Minimum direct gap, electron affinity and ionisation energy of films that contain selenium: calculated values

Listed below are 7 films that contain selenium with their minimum direct gap, electron affinity and ionisation energy. These are calculated values, obtained with HSE06+D3(BJ) in VASP. All structures had first been relaxed with PBE, and the calculations were made on those.

```
crystal          crystal structure    film  minimum direct gap (eV)  electron affinity (eV)  ionisation energy (eV)
HgSe(110)              zinc blende  11.1 Å                    0.950                     4.9                   5.816
Bi3SbTe5Se(010)                 Cm   8.6 Å                    1.587                     4.0                   5.471
CdSe(10-10)               wurtzite  15.2 Å                    1.880                     4.4                   6.253
CdHgSeS(11-20)                P3m1   8.6 Å                    2.008                     4.4                   6.401
ZnSe(10-10)               wurtzite  10.5 Å                    2.698                     3.6                   6.316
Cd2SeS(11-20)                 P3m1   6.4 Å                    2.770                     3.8                   6.542
Zn2CdSe2S(010)                  Cm   4.1 Å                    3.293                     3.2                   6.528
```

Crystals with a larger minimum direct gap tend, on the whole, to have a higher ionisation energy as well. An exception can be seen in Bi3SbTe5Se(010), whose minimum direct gap (1.587 eV) is larger than that of HgSe(110) (0.950 eV), while its ionisation energy (5.471 eV) is lower than that of HgSe(110) (5.816 eV).